Calculated ionisation energy, band gap and electron affinity of films that contain tellurium

Listed below are 9 films that contain tellurium. For each, the ionisation energy, band gap and electron affinity were calculated with PBEsol+D3(BJ), using GPAW. Atomic positions and cells were relaxed beforehand with r2SCAN.

\begin{tabular}{lrrrrr}
\hline
crystal & crystal structure & film & ionisation energy (eV) & band gap (eV) & electron affinity (eV) \\
\hline
Mg2Zn4Te3S3(010) & Cm & 6.2 Å & 5.876 & 2.396 & 3.48 \\
Zn2TeSe(11-20) & P3m1 & 8.4 Å & 5.553 & 1.897 & 3.66 \\
MgHg2Te2S(11-20) & P3m1 & 4.5 Å & 5.492 & 1.824 & 3.67 \\
Cd2TeSe(100) & P4/nmm & 8.3 Å & 4.851 & 0.907 & 3.94 \\
Cd3Te2Se(010) & Imm2 & 20.2 Å & 5.327 & 0.861 & 4.47 \\
B2Te5(100) & I4/m & 7.6 Å & 4.672 & 0.837 & 3.83 \\
ZnHgTeSe(11-20) & P3m1 & 12.9 Å & 5.314 & 0.692 & 4.62 \\
MgTe(110) & rock salt & 12.5 Å & 4.799 & 0.588 & 4.21 \\
Ag4TeSe(010) & Pc & 8.7 Å & 4.897 & 0.575 & 4.32 \\
\hline
\end{tabular}

The band gap mostly falls as the electron affinity rises. Crystals with a larger electron affinity usually show a smaller band gap. Against the trend, the band gap of Cd3Te2Se(010) is larger than that of MgTe(110), at 0.861 eV against 0.588 eV. This holds although the electron affinity of Cd3Te2Se(010) is larger, at 4.47 eV against 4.21 eV. The mean band gap is 1.662 eV for the 3 crystals that contain zinc. It is 0.932 eV for the remaining crystals.